# Grüneisen parameter, minimum optical phonon frequency, Debye temperature and maximum zone-centre phonon frequency without LO shift of crystals with the antifluorite structure

The Grüneisen parameter, minimum optical phonon frequency, Debye temperature and maximum zone-centre phonon frequency without LO shift of 7 crystals with the antifluorite structure were computed with PET-OMAD-S in UPET. The table collects the results.

<table>
<tr><th>crystal</th><th>Grüneisen parameter at 300 K</th><th>min. optical phonon at Γ (cm⁻¹)</th><th>elastic Debye temperature (K)</th><th>max. phonon at Γ, no LO shift (cm⁻¹)</th></tr>
<tr><td>Li2Se</td><td>1.262</td><td>280.06</td><td>361.51</td><td>343.07</td></tr>
<tr><td>Ir2P</td><td>1.976</td><td>182.10</td><td>327.22</td><td>331.68</td></tr>
<tr><td>Pd2Si</td><td>2.074</td><td>195.71</td><td>270.80</td><td>320.29</td></tr>
<tr><td>Al2Pd</td><td>1.040</td><td>244.65</td><td>379.93</td><td>278.43</td></tr>
<tr><td>Ca2Si</td><td>1.618</td><td>186.68</td><td>361.39</td><td>221.58</td></tr>
<tr><td>Mg2Sn</td><td>1.438</td><td>185.91</td><td>277.16</td><td>210.55</td></tr>
<tr><td>Mg2Pb</td><td>2.041</td><td>174.65</td><td>240.83</td><td>199.17</td></tr>
</table>

Pd2Si has the largest Grüneisen parameter, at 2.074, and Al2Pd the smallest, at 1.040. Crystals with a higher Debye temperature mostly have a smaller Grüneisen parameter. For Ir2P and Mg2Sn the order is not as expected. Ir2P has a higher Debye temperature (327.22 K against 277.16 K) and a larger Grüneisen parameter (1.976 against 1.438).